## Computed density and volume per atom of crystals of space group Fm-3m

What you see in the table are the density and volume per atom of 14 crystals of space group Fm-3m, calculated with PET-MAD-S 1.6 using UPET. We didn't compute the mean atomic mass. It is set by the formula of each crystal.

\begin{tabular}{lrrr}
\hline
crystal & mean atomic mass (u) & density (g/cm³) & volume per atom (Å³) \\
\hline
K3P & 37.1 & 2.0 & 30.60 \\
YScF6 & 31.0 & 2.8 & 18.38 \\
Na2LiScF6 & 21.2 & 2.9 & 12.31 \\
Na2YAuCl6 & 54.5 & 3.0 & 29.78 \\
K2TaCl6 & 52.4 & 3.2 & 26.93 \\
Cs2NaBiI6 & 125.9 & 4.5 & 46.82 \\
Rb2SnI6 & 116.8 & 4.5 & 43.37 \\
K2AgWBr6 & 84.9 & 4.5 & 31.05 \\
Cs2LiBiBr6 & 96.1 & 4.6 & 34.95 \\
Ca2OsH6 & 30.7 & 4.9 & 10.36 \\
Cs2AgPdF6 & 59.4 & 5.7 & 17.17 \\
TaAlGe2O6 & 44.9 & 6.6 & 11.31 \\
In3Bi & 138.4 & 8.2 & 28.05 \\
Cu3Sn & 77.3 & 9.1 & 14.11 \\
\hline
\end{tabular}

The volume per atom is largest for Cs2NaBiI6 (46.82 Å³) and smallest for Ca2OsH6 (10.36 Å³). Roughly speaking, the crystals that have the higher mean atomic mass are also the ones with the larger volume per atom, though there are exceptions.

Cu3Sn and K3P go against the trend. Cu3Sn has the higher mean atomic mass of the two (77.3 u versus 37.1 u), but its volume per atom of 14.11 Å³ is smaller than the 30.60 Å³ we get for K3P. There is a further exception when you compare In3Bi with K2AgWBr6. The mean atomic mass of In3Bi is higher (138.4 u versus 84.9 u). Its volume per atom is nevertheless smaller, 28.05 Å³ against 31.05 Å³ for K2AgWBr6. If we split the table, the 3 crystals that contain bismuth average 36.61 Å³ in volume per atom, and the others average 22.31 Å³.